Table of lattice parameter a and maximum zone-centre phonon frequency without LO shift for crystals of the CsCl type

The following 13 crystals of the CsCl type are shown with lattice parameter a and maximum zone-centre phonon frequency without LO shift. The calculations used PET-OMat-S and were run in UPET. Unlike the other values, the mean atomic mass follows directly from the formula.

| crystal | a (Å) | max. phonon at Γ, no LO shift (cm⁻¹) | mean atomic mass (u) |
|---|---|---|---|
| AgMo | 3.2169 | 166 | 102 |
| TiBe | 2.9320 | 474 | 28 |
| TiIn | 3.3810 | 206 | 81 |
| GdCu | 3.5057 | 119 | 110 |
| BeCo | 2.5914 | 522 | 34 |
| NiSi | 2.8228 | 223 | 43 |
| NbCu | 3.1311 | 165 | 78 |
| RuSi | 2.9359 | 230 | 65 |
| IrSi | 3.0032 | 158 | 110 |
| RuGe | 3.0354 | 157 | 87 |
| VPt | 3.1156 | 119 | 123 |
| FeSi | 2.7551 | 315 | 42 |
| BeAu | 2.9614 | 258 | 103 |

Most pairs of crystals follow one pattern. The one with the higher maximum zone-centre phonon frequency without LO shift has the lower mean atomic mass. Compare BeAu and NbCu. The maximum zone-centre phonon frequency without LO shift is higher for BeAu (258 cm⁻¹) than for NbCu (165 cm⁻¹). The mean atomic mass is higher for BeAu (103 u) than for NbCu (78 u).